# Lattice parameter b, band gap, density and lattice parameter c across crystals of space group Immm that contain palladium

This page collects 6 crystals of space group Immm that contain palladium together with their lattice parameter b, band gap, density and lattice parameter c, which we calculated with PBEsol using SIESTA 5.4.2.

| crystal | b (Å) | band gap (eV) | density (g/cm³) | c (Å) |
|---|---|---|---|---|
| Li2PdO2 | 3.8167 | 1.085 | 4.88 | 9.0639 |
| Au2Pd3 | 3.8903 | 0.000 | 15.33 | 14.0897 |
| Ag2PdO2 | 4.5393 | 0.000 | 8.80 | 9.8404 |
| Li2PdSe2 | 4.9590 | 0.239 | 4.43 | 11.3422 |
| K2PdO2 | 5.2647 | 1.253 | 4.26 | 10.1756 |
| NiPd2Si6 | 5.8832 | 0.000 | 5.44 | 11.7396 |

Sorting the table by band gap shows the density mostly falling, so crystals with a larger band gap usually have a lower density. One exception to this is Li2PdO2, which has a larger band gap than Li2PdSe2 (1.085 eV against 0.239 eV), yet its density of 4.88 g/cm³ is higher than the 4.43 g/cm³ of Li2PdSe2. Taken as a group, the 3 crystals that contain oxygen have a mean band gap of 0.779 eV, the others one of 0.080 eV.